Results for crystals of space group I4mm that contain oxygen: lattice parameter a and density

For 6 crystals of space group I4mm that contain oxygen, we calculated the lattice parameter a and density with rSCAN, using VASP. The results are collected in the following table.

```json
[
  {"crystal": "TiSnPb2O6", "a (Å)": 5.65, "density (g/cm³)": 8.7},
  {"crystal": "ZrTiPb2O6", "a (Å)": 5.67, "density (g/cm³)": 8.0},
  {"crystal": "BaSr3Sb2O", "a (Å)": 5.03, "density (g/cm³)": 4.9},
  {"crystal": "ZrTiGe2O6", "a (Å)": 5.41, "density (g/cm³)": 4.7},
  {"crystal": "BaSr2CaSb2O", "a (Å)": 4.98, "density (g/cm³)": 4.6},
  {"crystal": "BaCa3Sb2O", "a (Å)": 4.79, "density (g/cm³)": 4.3}
]
```

Of all crystals here, BaCa3Sb2O comes out with the lowest density, 4.3 g/cm³. At the other end is TiSnPb2O6, with 8.7 g/cm³. On the whole, a larger lattice parameter a tends to come with a higher density. ZrTiPb2O6 and TiSnPb2O6 go against this tendency. With a lattice parameter a of 5.67 Å, ZrTiPb2O6 is above TiSnPb2O6 (5.65 Å), while the density of ZrTiPb2O6, 8.0 g/cm³, is lower than that of TiSnPb2O6, 8.7 g/cm³. Splitting the table helps here: the 3 crystals that contain titanium have an average density of 7.1 g/cm³, the other crystals one of 4.6 g/cm³.